The table lists the density of states near the Fermi level and volume per atom of 18 crystals of space group P3m1, calculated with r2SCAN in VASP.

| crystal | DOS within 0.2 eV of the Fermi level (states/eV per atom) | volume per atom (Å³) |
|---|---|---|
| Ta2CrMoP4 | 0.507 | 14.575 |
| RhPbAsP | 0.410 | 24.262 |
| HfTa2CN2 | 0.361 | 11.150 |
| ZrHfTiN3 | 0.343 | 11.079 |
| Si3Sn2Pb3 | 0.427 | 28.716 |
| CoNiCuIr | 0.755 | 12.166 |
| Cr3Re7 | 1.042 | 13.895 |
| Zr2Cu3Ag | 0.596 | 16.567 |
| CuAg | 0.273 | 14.613 |
| HgSnPbSe3 | 0.085 | 26.730 |
| AlIn2Sb2N | 0.160 | 26.007 |
| B2SbN | 0.213 | 12.130 |
| Co7Ir3 | 0.864 | 12.143 |
| WMoSi2C4 | 0.420 | 11.502 |
| Ga3BP2N2 | 0.069 | 14.209 |
| In2PN | 0.093 | 20.389 |
| Zn2CdSnO4 | 0.064 | 14.478 |
| InAu3Pd | 0.333 | 19.775 |

Of all entries, Cr3Re7 has the highest density of states near the Fermi level, at 1.042 states/eV per atom, and Zn2CdSnO4 the lowest, at 0.064 states/eV per atom. Density of states near the Fermi level does not follow volume per atom in any clear way across these crystals.

Some of these crystals exist only on paper. Calculations of this kind cannot tell which ones can be made.